Outward shift of the neighbours and gap between filled and empty levels of selenium vacancies

Below are the outward shift of the neighbours and gap between filled and empty levels of 10 selenium vacancies, all calculated in SIESTA 5.4.2 at the LDA level.

| crystal | crystal structure | defect | mean outward shift of neighbours (Å) | gap between filled and empty levels (eV) |
|---|---|---|---|---|
| MoSeS | P-6m2 | Se vacancy, cell of 23 atoms | -0.06 | 0.27 |
| Mo2TeSeS2 | P3m1 | Se vacancy, cell of 23 atoms | -0.08 | 0.00 |
| NaCuSe | P4/nmm | Se vacancy, cell of 23 atoms | -0.31 | 0.93 |
| HfSe2 | CdI2 type | Se vacancy, +1.5% biaxial strain in the (0001) plane, cell of 26 atoms | 0.34 | 0.00 |
| In4Se3S | P3m1 | Se vacancy (site 1 of 3), cell of 31 atoms | -0.29 | 0.40 |
| ZnCd3Se4 | P-43m | Se vacancy, cell of 31 atoms | -0.35 | 1.41 |
| MoSe2 | P6_3/mmc | Se vacancy, cell of 23 atoms | -0.05 | 0.20 |
| Hg2SeS | P3m1 | Se vacancy, −0.75% biaxial strain in the (0001) plane, cell of 35 atoms | 0.56 | 0.00 |
| Mo2SeS3 | P3m1 | Se vacancy, cell of 23 atoms | -0.05 | 0.12 |
| ZnSe | wurtzite | Se vacancy, +2% biaxial strain in the (0001) plane, cell of 35 atoms | -0.13 | 1.55 |

Broadly, outward shift of the neighbours and gap between filled and empty levels run opposite, so a larger outward shift of the neighbours usually means a smaller gap between filled and empty levels. The Se vacancy in MoSe2 goes against this: its outward shift of the neighbours is larger than that of the Se vacancy in Mo2TeSeS2 (-0.05 Å against -0.08 Å), yet its gap between filled and empty levels is larger (0.20 eV against 0.00 eV). The outward shift of the neighbours is largest for the Se vacancy in Hg2SeS, at 0.56 Å, and smallest for the Se vacancy in ZnCd3Se4, at -0.35 Å.